Here we give the band gap and surface energy for 8 films that contain cadmium. These are calculated values, obtained with r2SCAN in GPAW 26.7.0.

```
crystal         crystal structure    film  band gap (eV)  surface energy (J/m²)
CsCdBr3(10-10)           P6_3/mmc   6.6 Å          3.897                  0.099
CdS(10-10)               wurtzite  10.7 Å          1.832                  0.422
CdHgS2(100)                Pca2_1   3.6 Å          1.732                  0.264
KCdSb(100)                 P4/nmm   9.6 Å          0.793                  0.364
Cd3Os4Si3(100)               C2/m  14.0 Å          0.000                  1.285
CdPb2S3(100)                 Immm   6.0 Å          0.000                  0.748
CdAg(110)               CsCl type   9.4 Å          0.000                  0.794
Li2CdGe(110)              Heusler   6.7 Å          0.000                  0.679
```

There is a general trend for the surface energy to fall as the band gap rises, although it does not hold for every crystal. The rule does not hold for every pair. Although CdS(10-10) has the larger band gap (1.832 eV, compared with 1.732 eV for CdHgS2(100)), its surface energy of 0.422 J/m² is higher than the 0.264 J/m² of CdHgS2(100).